The density and volume per atom of crystals that contain zirconium

The table below gives the density and volume per atom of 13 crystals that contain zirconium, calculated with PBE in VASP. The mean atomic mass follows from the formula of each crystal and was not calculated.

| crystal | structure | density (g/cm³) | mean atomic mass (u) | volume per atom (Å³) |
|---|---|---|---|---|
| Zr2B3 | R-3c | 4.86 | 43.0 | 14.7 |
| ZrHfS3 | P4mm | 5.89 | 73.2 | 20.6 |
| MgZr2Au2 | I4/mmm | 8.75 | 120.1 | 22.8 |
| ZrTlF3 | P4bm | 6.79 | 70.5 | 17.2 |
| Zr2Al3N5 | I4/mmm | 5.29 | 33.3 | 10.5 |
| Zr2NbTe4 | P-4m2 | 7.16 | 112.3 | 26.0 |
| ZrBr5 | P6/mmm | 2.72 | 81.8 | 50.0 |
| Zr4B | Im-3m | 6.06 | 75.1 | 20.6 |
| ZrPb3H | Pm-3m | 10.28 | 142.8 | 23.1 |
| ZrH4 | Ccce | 3.40 | 19.1 | 9.3 |
| ZrTi2B3 | P6/mmm | 3.95 | 36.6 | 15.4 |
| ZrAl2 | P1 | 4.30 | 48.4 | 18.7 |
| ZrSi2 | cubic Laves | 5.25 | 49.1 | 15.5 |

You will see that mean atomic mass and density tend to rise together: where the mean atomic mass is higher, the density is mostly higher as well. The tendency does not hold everywhere. Take ZrBr5 and Zr2Al3N5: ZrBr5 has the higher mean atomic mass, 81.8 u against 33.3 u, but its density of 2.72 g/cm³ is lower than the 5.29 g/cm³ of Zr2Al3N5. For ZrBr5 the atoms are heavier than for Zr2Al3N5, but they also take up more room, 50.0 Å³ per atom against 10.5 Å³. Because density is mean atomic mass over volume per atom, the larger volume explains why ZrBr5 is the less dense of the two. If we sort the table by density, ZrPb3H comes out on top with 10.28 g/cm³ and ZrBr5 at the bottom with 2.72 g/cm³.